This table holds electron affinity, band gap and surface energy for 10 films that contain aluminium. The values come from PBE calculations in VASP 6.6.1.

```
crystal	crystal structure	film	electron affinity (eV)	band gap (eV)	surface energy (J/m²)
AlBN2(010)	Cm	4.0 Å	3.666	1.1	2.5
ScAlO3(001)	Pnma	9.9 Å	2.816	3.5	1.6
Al2O3(0001)	R-3c	10.9 Å	1.782	4.7	1.5
GaAlN2(010)	Pmc2_1	5.5 Å	3.559	2.1	1.5
AlGaInAs3(100)	Imm2	8.3 Å	3.943	1.0	0.5
Al2GaIn2As5(11-20)	R3m	8.4 Å	3.934	1.2	0.5
AlGa4Sb5(11-20)	R3m	8.8 Å	3.984	0.6	0.5
AlInSbAs(110)	P222_1	13.1 Å	4.033	0.8	0.4
Al3Ga2Sb5(010)	Cm	4.4 Å	3.779	1.2	0.4
Al2PN(11-20)	P3m1	8.7 Å	3.947	1.1	0.3
```

The highest surface energy belongs to AlBN2(010), the lowest to Al2PN(11-20). Electron affinity and surface energy mostly move in opposite directions here. AlBN2(010) runs against this: its electron affinity is larger than that of Al2O3(0001) (3.666 eV against 1.782 eV), but its surface energy is higher (2.5 J/m² against 1.5 J/m²). Likewise, AlGa4Sb5(11-20) has a larger electron affinity than Al3Ga2Sb5(010) (3.984 eV against 3.779 eV), while its surface energy is higher: 0.5 J/m² against 0.4 J/m². Averaged over the 3 crystals that contain antimony, the surface energy is 0.4 J/m². The remaining crystals average 1.2 J/m².